Films with (11-20) faces that contain oxygen and their calculated minimum direct gap and ionisation energy

We calculate the minimum direct gap and ionisation energy of 7 films with (11-20) faces that contain oxygen with SCAN, using VASP 6.6.1, and collect the values in the table below. The crystal structures come from an earlier relaxation with r2SCAN.

```
crystal        crystal structure    film  minimum direct gap (eV)  ionisation energy (eV)
Cs2O(11-20)                 R-3m   6.2 Å                     1.08                    2.33
MgZnO2(11-20)               P3m1   9.8 Å                     2.53                    5.91
Al2O3(11-20)                 R3m   7.5 Å                     4.05                    6.98
LaLuO3(11-20)               P3m1   3.7 Å                     3.42                    4.70
NaLaO2(11-20)               R-3m   5.4 Å                     2.25                    3.49
ScAlO3(11-20)                R3c  10.1 Å                     4.39                    6.94
ZnCdO2(11-20)                R3m   6.9 Å                     1.12                    5.86
```

- The minimum direct gap ranges from 1.08 eV for Cs2O(11-20) to 4.39 eV for ScAlO3(11-20).
- The ionisation energy and the minimum direct gap largely go together: a higher ionisation energy usually comes with a larger minimum direct gap.
- MgZnO2(11-20) and LaLuO3(11-20) go against this tendency: MgZnO2(11-20) has the higher ionisation energy (5.91 eV against 4.70 eV), yet its minimum direct gap is smaller (2.53 eV against 3.42 eV).
- With 5.91 eV and 5.86 eV, the ionisation energy of MgZnO2(11-20) and ZnCdO2(11-20) is almost equal, while the minimum direct gap is 2.53 eV for MgZnO2(11-20) and 1.12 eV for ZnCdO2(11-20).